Listed below are the maximum zone-centre phonon frequency without LO shift, minimum optical phonon frequency and density of states near the Fermi level of 7 crystals of space group P6_3/mmc, as calculated using PBE and the VASP 6.6.1 code.

| crystal | max. phonon at Γ, no LO shift (cm⁻¹) | min. optical phonon at Γ (cm⁻¹) | DOS within 0.2 eV of the Fermi level (states/eV per atom) |
|---|---|---|---|
| Au | 131.01 | 24.04 | 0.296 |
| MgCd3 | 181.36 | 51.50 | 0.323 |
| Na2InSn | 162.09 | -45.16 | 0.510 |
| P2Te | 472.07 | -94.24 | 0.555 |
| LaAlAu | 253.75 | 60.22 | 0.972 |
| Rh | 236.15 | 89.07 | 1.558 |
| NaS | 432.60 | 66.79 | 2.030 |

Of all entries, NaS shows the highest density of states near the Fermi level, 2.030 states/eV per atom, and Au the lowest, 0.296 states/eV per atom. For most of the crystals, a higher maximum zone-centre phonon frequency without LO shift goes together with a higher density of states near the Fermi level. One departure from the trend involves P2Te and Rh: P2Te has the higher maximum zone-centre phonon frequency without LO shift of the two (472.07 cm⁻¹ versus 236.15 cm⁻¹) but the lower density of states near the Fermi level (0.555 states/eV per atom versus 1.558 states/eV per atom). Where a phonon frequency in the table is negative, it stands for an imaginary frequency. This implies that the structure is unstable in the form in which it was computed.